**Table of lattice parameter a, transverse speed of sound and elastic constant C33 for crystals of space group I-42d**

Here you find 17 crystals of space group I-42d. For each of them, the lattice parameter a, transverse speed of sound and elastic constant C33 were calculated with PET-OMat-S in UPET, and the table shows the results.

| crystal | a (Å) | transverse speed of sound (km/s) | C33 (GPa) |
|---|---|---|---|
| ZnGeN2 | 4.602 | 4.0 | 229.35 |
| BeSiAs2 | 5.370 | 3.7 | 131.67 |
| GaCuS2 | 5.373 | 2.9 | 103.35 |
| ZnGeP2 | 5.499 | 3.5 | 120.94 |
| LiGaS2 | 5.604 | 2.9 | 64.99 |
| Ga2SiSe | 5.748 | 2.8 | 89.16 |
| KNiO2 | 5.748 | 2.2 | 49.32 |
| ZnGeAs2 | 5.753 | 2.7 | 93.22 |
| MgZnSe2 | 5.880 | 2.3 | 66.62 |
| MgSiAs2 | 5.953 | 2.9 | 70.39 |
| Zn2TeSe | 5.965 | 2.1 | 67.51 |
| Hg2SeS | 6.136 | 1.5 | 55.74 |
| ZnGeSb2 | 6.196 | 2.0 | 63.26 |
| SnSe2 | 6.265 | 1.1 | 21.05 |
| LiGaTe2 | 6.403 | 1.8 | 40.12 |
| NaGaSe2 | 6.654 | 1.6 | 24.12 |
| Si2PbN4 | 6.887 | 3.6 | 191.30 |

In most cases, the crystals whose elastic constant C33 is higher are also those whose transverse speed of sound is higher. Not every pair fits. Take ZnGeAs2 (elastic constant C33 93.22 GPa, transverse speed of sound 2.7 km/s) and LiGaS2 (elastic constant C33 64.99 GPa, transverse speed of sound 2.9 km/s): ZnGeAs2 has the higher elastic constant C33, yet its transverse speed of sound is lower. The tendency is broken once more by Hg2SeS and LiGaTe2. Although the elastic constant C33 of Hg2SeS is higher (55.74 GPa against 40.12 GPa), the transverse speed of sound of Hg2SeS is lower, with 1.5 km/s against 1.8 km/s.